**Formation energy, mean nearest-neighbour distance and density of crystals that contain titanium**

The table below lists the formation energy, mean nearest-neighbour distance and density of 12 crystals that contain titanium, all calculated with MACE-MPA-0 in MACE 0.3.16.

| crystal | formation energy (eV/atom) | mean nearest-neighbour distance (Å) | density (g/cm³) |
|---|---|---|---|
| Li8TiSnO8 (Amm2) | -2.24 | 1.934 | 3.02 |
| TiVN (P4/nmm) | -1.21 | 2.002 | 5.67 |
| TiNbVN3 (C2/c) | -1.25 | 2.080 | 6.68 |
| Sr2TiIrO6 (I4/m) | -2.54 | 2.110 | 6.78 |
| SrTi2SnO6 (I-42m) | -2.84 | 2.112 | 5.38 |
| Ca2TiPbO6 (P4/mmm) | -2.38 | 2.154 | 5.31 |
| Ti7CoSi8 (Pm) | -0.67 | 2.446 | 4.49 |
| Ti4NiPt3Ge4 (R3m) | -0.79 | 2.526 | 8.98 |
| TiAlCu2 (P4/mmm) | -0.21 | 2.601 | 6.13 |
| TiPd3 (Cu3Au type) | -0.64 | 2.776 | 10.08 |
| TiTe (WC type) | -0.60 | 2.794 | 6.92 |
| Ti3In (P6_3/mmc) | -0.14 | 2.926 | 5.92 |

At the top end of the formation energy range sits Ti3In with -0.14 eV/atom, and at the bottom end sits SrTi2SnO6 with -2.84 eV/atom. There is a general tendency for the formation energy to be higher in crystals whose mean nearest-neighbour distance is larger. Exceptions exist. For SrTi2SnO6, the mean nearest-neighbour distance is 2.112 Å and the formation energy -2.84 eV/atom, for Li8TiSnO8 they are 1.934 Å and -2.24 eV/atom, so the mean nearest-neighbour distance of SrTi2SnO6 is larger while its formation energy is lower. The mean nearest-neighbour distance of TiNbVN3 is 2.080 Å, almost the same as the 2.110 Å of Sr2TiIrO6. Their formation energy values are clearly apart, though, at -1.25 eV/atom and -2.54 eV/atom. Of the crystals listed, 4 contain oxygen. Their mean formation energy is -2.50 eV/atom, while the others have a mean of -0.69 eV/atom.